**Calculated distance to the site's neighbours and change in volume per atom of point defects in crystals that contain copper**

The distance to the site's neighbours and change in volume per atom listed here for 10 point defects in crystals that contain copper are calculated values. We obtained them with r2SCAN in the unnamed code.

| crystal | crystal structure | defect | mean distance to neighbours (Å) | change in volume (%) |
|---|---|---|---|---|
| CuBC4N4 | P-43m | Al-doped, cell of 40 atoms | 1.83 | -1.31 |
| SrCuO2 | P4/mmm | Li-doped, cell of 32 atoms | 2.05 | -0.10 |
| Cu2GeS3 | Imm2 | Sb-doped, cell of 30 atoms | 2.51 | 2.85 |
| Cu2HgSnSe4 | I-42m | 25% Mn | 2.54 | 3.92 |
| AlCu2BS4 | I-4 | Sn-doped, cell of 32 atoms | 2.55 | 2.97 |
| CuPd | CsCl type | Sn-doped, cell of 32 atoms | 2.64 | 1.81 |
| In2CuAsSe2 | I-4m2 | Sb-doped, cell of 30 atoms | 2.66 | 1.40 |
| GaCuHg2Te4 | I-4 | Zn-doped, cell of 40 atoms | 2.66 | 1.37 |
| CuAgHgGeTe4 | I-4 | Sb-doped, cell of 32 atoms | 2.86 | 1.92 |
| In4CuAg | I422 | 12.5% Mg | 2.89 | 0.29 |

The largest change in volume per atom here is that of Cu2HgSnSe4 with 25% Mn, 3.92 %, and the smallest is that of Al-doped CuBC4N4, -1.31 %. Sorting by distance to the site's neighbours does not put the crystals in any recognisable order of change in volume per atom.